We ran PET-MAD-S 1.6 in UPET on 9 point defects in crystals that contain tin. What came out is the distance to the site's neighbours and change in volume per atom you see in the table.

```json
[
  {"crystal": "SiSnC2", "crystal structure": "P3m1", "defect": "N-doped, cell of 32 atoms", "mean distance to neighbours (Å)": 2.10, "change in volume (%)": -0.20},
  {"crystal": "TiSnPb2O6", "crystal structure": "P4mm", "defect": "In-doped, cell of 40 atoms", "mean distance to neighbours (Å)": 2.15, "change in volume (%)": 1.14},
  {"crystal": "SiSn", "crystal structure": "zinc blende", "defect": "Ge-doped, cell of 32 atoms", "mean distance to neighbours (Å)": 2.45, "change in volume (%)": -1.49},
  {"crystal": "Si3Sn", "crystal structure": "P2/m", "defect": "8.33% P", "mean distance to neighbours (Å)": 2.47, "change in volume (%)": -0.61},
  {"crystal": "Si4Ge7Sn", "crystal structure": "P3m1", "defect": "6.25% P", "mean distance to neighbours (Å)": 2.50, "change in volume (%)": -0.23},
  {"crystal": "Ni2CuSn", "crystal structure": "Amm2", "defect": "Ge-doped, cell of 32 atoms", "mean distance to neighbours (Å)": 2.57, "change in volume (%)": -1.50},
  {"crystal": "CuAuSn2", "crystal structure": "R3", "defect": "Zn-doped, cell of 24 atoms", "mean distance to neighbours (Å)": 2.75, "change in volume (%)": -0.79},
  {"crystal": "Nb3Sn", "crystal structure": "Pm-3n", "defect": "8.33% Zr", "mean distance to neighbours (Å)": 3.12, "change in volume (%)": 1.45},
  {"crystal": "SnPb4Se5", "crystal structure": "R-3m", "defect": "6.67% Bi", "mean distance to neighbours (Å)": 3.15, "change in volume (%)": 1.36}
]
```

Which crystal has the largest distance to the site's neighbours? That's SnPb4Se5 with 6.67% Bi, at 3.15 Å. The smallest belongs to N-doped SiSnC2, at 2.10 Å. The change in volume per atom doesn't tell you much about the distance to the site's neighbours here. They aren't related in any clear way. Mean distance to the site's neighbours: 2.38 Å for the 4 crystals that contain silicon, 2.75 Å for the others.